# Computed electron affinity, ionisation energy and band gap across films with (11-20) faces

Below are 15 films with (11-20) faces with their electron affinity, ionisation energy and band gap, as calculated in VASP with TPSS. The structures used here come from an earlier relaxation with PBEsol.

| crystal | crystal structure | film | electron affinity (eV) | ionisation energy (eV) | band gap (eV) |
|---|---|---|---|---|---|
| Al2O3(11-20) | R-3c | 9.5 Å | 3.43 | 6.960 | 3.53 |
| AlGaO3(11-20) | R3m | 7.7 Å | 4.42 | 6.750 | 2.33 |
| InGaZnO4(11-20) | R3m | 8.3 Å | 4.49 | 6.032 | 1.54 |
| BeCdSeS(11-20) | R3m | 5.8 Å | 3.63 | 6.025 | 2.40 |
| MgCd2S3(11-20) | P3m1 | 6.1 Å | 3.57 | 5.986 | 2.42 |
| Zn2SeS(11-20) | R3m | 7.8 Å | 3.46 | 5.895 | 2.43 |
| CdHg2S3(11-20) | P3m1 | 8.3 Å | 4.52 | 5.666 | 1.15 |
| Al5As2P3(11-20) | R3m | 7.9 Å | 4.34 | 5.646 | 1.30 |
| Al3AsP2(11-20) | P3m1 | 9.8 Å | 4.68 | 5.618 | 0.94 |
| Ga3AlAs4(11-20) | P3m1 | 10.0 Å | 3.88 | 5.198 | 1.32 |
| GeSe(11-20) | R3m | 15.7 Å | 4.16 | 4.757 | 0.60 |
| Ge4SnTe4Se(11-20) | R3m | 8.4 Å | 4.00 | 4.603 | 0.60 |
| Pb2SeS(11-20) | P3m1 | 10.4 Å | 3.92 | 4.411 | 0.49 |
| KNaPtC2(11-20) | – | 10 Å, Na at the surface | 2.77 | 3.080 | 0.31 |
| K2PtC2(11-20) | – | 10 Å, K at the surface | 1.48 | 2.122 | 0.64 |

- Al2O3(11-20) comes out with the largest band gap, at 3.53 eV, while KNaPtC2(11-20) has the smallest band gap, at 0.31 eV.
- There is a rough trend that the band gap is larger where the ionisation energy is higher.
- The trend breaks for AlGaO3(11-20) and Zn2SeS(11-20). AlGaO3(11-20) has an ionisation energy of 6.750 eV and Zn2SeS(11-20) one of 5.895 eV, yet the band gap is 2.33 eV for AlGaO3(11-20) and 2.43 eV for Zn2SeS(11-20), so smaller for AlGaO3(11-20).
- The same happens with InGaZnO4(11-20) and MgCd2S3(11-20). Of the two, InGaZnO4(11-20) has the higher ionisation energy (6.032 eV vs. 5.986 eV), while its band gap (1.54 eV) is smaller than that of MgCd2S3(11-20) (2.42 eV).
- The mean band gap is 2.47 eV for the 3 crystals that contain oxygen and 1.22 eV for all other crystals in the table.